### Crystals that contain manganese: density of states near the Fermi level and maximum atomic spin moment

The table covers 6 crystals that contain manganese. For each one it lists the density of states near the Fermi level and maximum atomic spin moment, as calculated in VASP 6.6.1 with r2SCAN. The crystal structures were relaxed beforehand with a different method, PBEsol.

```
crystal             DOS within 0.2 eV of the Fermi level (states/eV per atom)  max. spin moment of an atom (μB)
MnCrB8 (C2/m)                                                             0.1                             0.771
MnFeW4B4 (P4/m)                                                           0.3                             2.264
Mn2GaB (Pmn2_1)                                                           0.4                             2.710
MnCo2Ni2Pt3 (P4mm)                                                        0.8                             3.417
MnFeNiPt (Pmmm)                                                           0.8                             3.580
MnAl2Pt4Ir (R-3m)                                                         0.5                             3.904
```

On the whole, maximum atomic spin moment and density of states near the Fermi level move in the same direction here. Crystals with a larger maximum atomic spin moment mostly show a higher density of states near the Fermi level. MnAl2Pt4Ir and MnCo2Ni2Pt3 run against this: MnAl2Pt4Ir has the larger maximum atomic spin moment (3.904 μB against 3.417 μB), yet its density of states near the Fermi level is lower (0.5 states/eV per atom against 0.8 states/eV per atom). The mean density of states near the Fermi level is 0.7 states/eV per atom for the 3 crystals that contain platinum and 0.3 states/eV per atom for all the others. Calculations of this kind do not show whether all of these crystals can be made. Some of them exist only on paper.